# Results for crystals of space group I4/mmm: mean nearest-neighbour distance and density

For 15 crystals of space group I4/mmm, the mean nearest-neighbour distance and density were calculated with PBE, using CP2K. The results are given in the table below.

```
crystal,mean nearest-neighbour distance (Å),density (g/cm³)
TaRe2,2.736,19.32
HfCo2Pt2,2.582,14.36
Cr2Tl,2.577,11.04
In,3.375,6.86
LaNi2P2,2.471,6.71
BaNi2As2,2.598,6.49
Ti3Ag,2.823,6.08
Sr2Bi,3.478,5.17
Co4NiSi10,2.313,4.94
Na2Ta2S5O,2.450,4.75
Sr2TiN2F2,2.249,4.48
Sc3Al2N5,2.050,4.12
CaGa2Si2,2.692,3.87
Mg3ZnSe2S2,2.670,3.85
RbAgSe,2.815,3.53
```

There is no clear tendency linking the density to the mean nearest-neighbour distance here. Although the mean nearest-neighbour distance of TaRe2 (2.736 Å) is close to that of CaGa2Si2 (2.692 Å), their density differs clearly: 19.32 g/cm³ against 3.87 g/cm³.